I calculated the densities of 8 crystals of space group P3m1 with PBE+D3(BJ) in VASP 6.6.1 and list the results in the table below. The mean atomic mass is taken from the formula of each crystal and does not come from the computations.

| crystal | mean atomic mass (u) | density (g/cm³) |
|---|---|---|
| In4Se3S | 91.0 | 5.284 |
| ZrMoTe2Se2 | 100.1 | 6.934 |
| Al2Ag2Se3S | 67.3 | 4.729 |
| AgSbTeO | 93.3 | 7.325 |
| Re3WSe2S6 | 91.1 | 8.510 |
| NbW3Se4S4 | 90.7 | 7.981 |
| ZrHfNbS6 | 61.7 | 5.002 |
| NbW3Te4S4 | 106.9 | 8.549 |

As a rule, though not without exceptions, the crystals with a higher mean atomic mass are also those whose density is higher. An exception is found for ZrMoTe2Se2 and Re3WSe2S6: the mean atomic mass of ZrMoTe2Se2 is higher (100.1 u against 91.1 u), yet its density is lower (6.934 g/cm³ against 8.510 g/cm³). Density is the mean atomic mass divided by the volume per atom. Thus ZrMoTe2Se2, with a volume per atom of 23.96 Å³ against 17.77 Å³ for Re3WSe2S6, ends up less dense although its atoms are heavier. In4Se3S and NbW3Se4S4 have nearly the same mean atomic mass (91.0 u and 90.7 u) but clearly different densities (5.284 g/cm³ and 7.981 g/cm³).